### Table of band gap and minimum optical phonon frequency for crystals of space group R-3m

For 11 crystals of space group R-3m, band gap and minimum optical phonon frequency as calculated with LDA using Quantum ESPRESSO 7.5.

| crystal | band gap (eV) | min. optical phonon at Γ (cm⁻¹) |
|---|---|---|
| YTlS2 | 1.203 | 53.76 |
| Li2ICl | 3.146 | 77.75 |
| Ba2PCl | 0.846 | 78.00 |
| KYS2 | 2.008 | 115.20 |
| As | 0.000 | 165.18 |
| ZrVN2 | 0.000 | 169.59 |
| Ba2AsCl | 0.798 | 77.65 |
| C | 0.000 | 16.40 |
| RbYS2 | 1.998 | 83.73 |
| Ba2NCl | 0.768 | 70.41 |
| CdCN2 | 2.168 | 202.80 |

Minimum optical phonon frequency is highest for CdCN2 (202.80 cm⁻¹) and lowest for C (16.40 cm⁻¹). Minimum optical phonon frequency and band gap show no clear relation in this table.

Calculated with LDA, band gaps usually come out smaller than in measurements.